The table lists the volume per atom, minimum optical phonon frequency and density of 12 crystals that contain indium, calculated with WC in SIESTA.

```
crystal,structure,volume per atom (Å³),min. optical phonon at Γ (cm⁻¹),density (g/cm³)
GaIn2SbAs2,Imm2,28.8,50.0,5.5
In3Pb,Cmmm,27.3,24.9,8.4
InAg3,Cu3Au type,18.2,102.0,10.0
LaIn3,Cu3Au type,26.3,67.2,7.6
InAuSn2,P-3m1,26.0,57.9,8.8
GaInAs2,R3m,26.0,47.1,5.3
GaInP2,R3m,23.1,60.7,4.4
BaInBi,P6_3/mmc,36.7,-52.8,7.0
LiIn,Fd-3m,19.9,131.2,5.1
GaInSbP,Pmm2,27.4,51.3,5.1
InTlS2,P6_3/mmc,23.7,35.9,6.7
In2SbAs,R3m,32.0,36.0,5.5
```

The data show a general trend of volume per atom falling with increasing minimum optical phonon frequency. GaInSbP deviates from this trend: its minimum optical phonon frequency (51.3 cm⁻¹) exceeds that of InTlS2 (35.9 cm⁻¹), yet its volume per atom (27.4 Å³) is larger than that of InTlS2 (23.7 Å³).

Where the table lists a negative phonon frequency, that frequency is imaginary. Such a mode implies that this form of the structure is not stable.